The table lists the electronic permittivity, Poisson's ratio and mean nearest-neighbour distance of 13 crystals of three elements, calculated with PBE in VASP.

| crystal | electronic relative permittivity | Poisson's ratio | mean nearest-neighbour distance (Å) |
|---|---|---|---|
| Si5SnC6 (P3m1) | 7.582 | 0.181 | 1.9044 |
| Al2PN (P-4m2) | 7.497 | 0.279 | 2.0737 |
| HfPbO3 (cubic perovskite) | 6.564 | 0.277 | 2.2483 |
| ScTaO4 (Cmmm) | 5.281 | 0.287 | 2.0132 |
| ZrGeO4 (Cmmm) | 4.968 | 0.280 | 1.9640 |
| Mg4TeSe3 (P-43m) | 4.910 | 0.339 | 2.6337 |
| ScInO3 (P6_3/mmc) | 4.676 | 0.329 | 2.1060 |
| SnSiO4 (Cmmm) | 4.155 | 0.267 | 1.8539 |
| AlGa3O6 (R3) | 4.127 | 0.294 | 1.9267 |
| LuYO3 (R3c) | 4.086 | 0.296 | 2.1959 |
| Li6CdO4 (P4_2/nmc) | 3.439 | 0.322 | 1.9628 |
| SiGeO4 (F-43m) | 2.178 | 0.355 | 1.6352 |
| K2SiF6 (Fm-3m) | 1.856 | 0.298 | 1.9916 |

The electronic permittivity ranges from 1.856 for K2SiF6 to 7.582 for Si5SnC6. Crystals with a higher electronic permittivity tend to have a lower Poisson's ratio. An exception is ScTaO4: its electronic permittivity is higher than that of SnSiO4 (5.281 against 4.155), yet its Poisson's ratio is higher (0.287 against 0.267). Comparison of Mg4TeSe3 with LuYO3 gives a further exception. For electronic permittivity, Mg4TeSe3 gives 4.910 and LuYO3 gives 4.086, so Mg4TeSe3 has the higher electronic permittivity. For Poisson's ratio, Mg4TeSe3 gives 0.339 and LuYO3 gives 0.296, so the Poisson's ratio of Mg4TeSe3 is higher.